## Surface energy, mean nearest-neighbour distance and work function in films that contain silver, calculated values

This entry gives surface energy, mean nearest-neighbour distance and work function for 14 films that contain silver. The values come from PBEsol calculations in the unnamed code.

```
crystal        crystal structure    film  surface energy (J/m²)  mean nearest-neighbour distance (Å)  work function (eV)
InNiAg(100)                 I4mm   7.9 Å                    1.3                               2.5879                4.29
CuAg2Sn(010)              P2_1/m   4.6 Å                    0.9                               2.7036                4.48
AgPd3(100)                I4/mmm   5.8 Å                    1.7                               2.7221                5.06
Zn2Ag(10-10)            P6_3/mmc   8.8 Å                    1.1                               2.5616                4.35
AlCoAg(110)                 I4mm   6.1 Å                    1.7                               2.4393                4.70
In4CuAg(110)                Cmme   4.7 Å                    0.7                               2.7014                4.28
AgSnBi(10-11)               R-3m  11.5 Å                    0.5                               2.8483                4.29
Al2CuAg(110)                Pmmm   4.1 Å                    1.1                               2.5919                4.45
NiCu2Ag(010)              P2_1/m   5.3 Å                    1.7                               2.4346                4.42
AgIrSi2(100)              Pmn2_1   5.4 Å                    1.5                               2.3623                4.46
AgAu3(100)                I4/mmm   8.1 Å                    1.2                               2.8352                4.96
Zr4AgAu(110)              P4/mmm   9.2 Å                    1.9                               2.8939                3.83
Cu2AgSn(001)                Cmcm   8.8 Å                    0.9                               2.6766                4.58
Ti3Ag(111)            Cu3Au type   7.0 Å                    1.9                               2.8165                4.29
```

No clear trend connects mean nearest-neighbour distance with work function for these crystals.